### Results for crystals that contain lead: transverse speed of sound and Young's modulus

For 18 crystals that contain lead, the transverse speed of sound and Young's modulus were calculated with PET-OMat-S, using UPET 0.3.1. The values are collected below.

```
crystal             transverse speed of sound (km/s)  Young's modulus (GPa)
Cs4Sn3PbI12 (Pm)                                 1.0                   11.8
SrMnPb2 (I4/mmm)                                 1.3                   33.5
Sn2PbTe2Se (P3m1)                                1.4                   35.3
PtPb3P2 (P1)                                     1.3                   42.6
CdPb3Se2S2 (R-3m)                                1.5                   45.7
PdPb (NiAs type)                                 1.2                   46.5
Ag2GePbS4 (C2/m)                                 1.7                   49.9
MgPb4SeS4 (Cm)                                   2.0                   66.3
Mg3Sn2PbSe6 (C2/m)                               2.2                   70.9
GdAgPb (P6_3/mmc)                                1.7                   74.6
Si3Ge5SnPb (Cm)                                  2.6                   86.0
Pd4Ge2SnPb (Pm)                                  1.8                   90.6
Si6SnPb (R3m)                                    2.9                   92.5
GePb5C4 (Imm2)                                   2.2                  103.3
Nb2PbC (P6_3/mmc)                                2.7                  181.0
Si2PbN4 (I-42d)                                  3.6                  209.0
ZrTiPb2O6 (P4/mmm)                               3.2                  211.8
Si3PbC4 (P3m1)                                   4.6                  294.5
```

Sorting by Young's modulus roughly sorts by transverse speed of sound as well, in the same direction. PdPb and Sn2PbTe2Se go the other way. Although the Young's modulus of PdPb is higher (46.5 GPa versus 35.3 GPa), its transverse speed of sound of 1.2 km/s is lower than the 1.4 km/s found for Sn2PbTe2Se. No crystal here has a transverse speed of sound above that of Si3PbC4, which is 4.6 km/s, and none has one below that of Cs4Sn3PbI12, which is 1.0 km/s.